# Point defects in crystals that contain oxygen: computed maximum atomic spin moment and gap between filled and empty levels

Collected here are the maximum atomic spin moment and gap between filled and empty levels of 10 point defects in crystals that contain oxygen, as obtained from LAK calculations in VASP. The crystal structures had been relaxed beforehand with PBEsol.

```
crystal,crystal structure,defect,max. spin moment of an atom (μB),gap between filled and empty levels (eV)
WMoO6,P4cc,"V-doped, cell of 32 atoms",0.17,0.00
Y2TeO6,R-3,"H interstitial, cell of 37 atoms",0.23,0.92
Mg3Zn3Se5O,R3,"In-doped, cell of 24 atoms",0.24,0.04
GeSnO4,Cmmm,"Ge vacancy, cell of 23 atoms",0.53,0.00
ScGaO3,C2/m,16.7% N,0.59,1.14
ScInCu2O4,R-3m,"Cu-on-In antisite, cell of 32 atoms",0.84,0.13
Ba2SrSn3O9,P4/mmm,"V-doped, cell of 30 atoms",0.98,0.81
ZrHf3O8,Amm2,"V-doped, cell of 24 atoms",0.99,0.68
BaSnO3,cubic perovskite,25% Fe,3.66,0.00
MnWO4,P2/c,"Nb-doped, cell of 24 atoms",4.30,0.00
```

No clear relation between maximum atomic spin moment and gap between filled and empty levels appears in this table.